Here we consider 10 crystals of three elements and report their mean nearest-neighbour distances, which were calculated at the r2SCAN level with VASP. The mean atomic mass simply reflects the formula of each crystal and is not a calculated result.

| crystal | mean nearest-neighbour distance (Å) | mean atomic mass (u) |
|---|---|---|
| Hg5Te4Se (I4/mmm) | 2.9325 | 159.23 |
| MgCd3Te4 (P-43m) | 2.8141 | 108.99 |
| Zn2Hg3Te5 (Imm2) | 2.7210 | 137.05 |
| ZrPdGe (half-Heusler) | 2.6568 | 90.09 |
| In2SbP (P-4m2) | 2.6561 | 95.59 |
| Hg3SeS2 (R3) | 2.5854 | 124.14 |
| Mn2CoGe (F-43m) | 2.5779 | 60.36 |
| ZrMn4Al8 (I4/mmm) | 2.5382 | 40.53 |
| ZnIn2Se4 (I-42m) | 2.5098 | 87.27 |
| Si3Ge5Sn2 (Imm2) | 2.4477 | 68.48 |

A higher mean atomic mass generally goes along with a larger mean nearest-neighbour distance in this set. Among the departures from this tendency is Hg3SeS2. Its mean atomic mass of 124.14 u exceeds the 90.09 u of ZrPdGe, whereas its mean nearest-neighbour distance (2.5854 Å) is smaller than the 2.6568 Å found for ZrPdGe.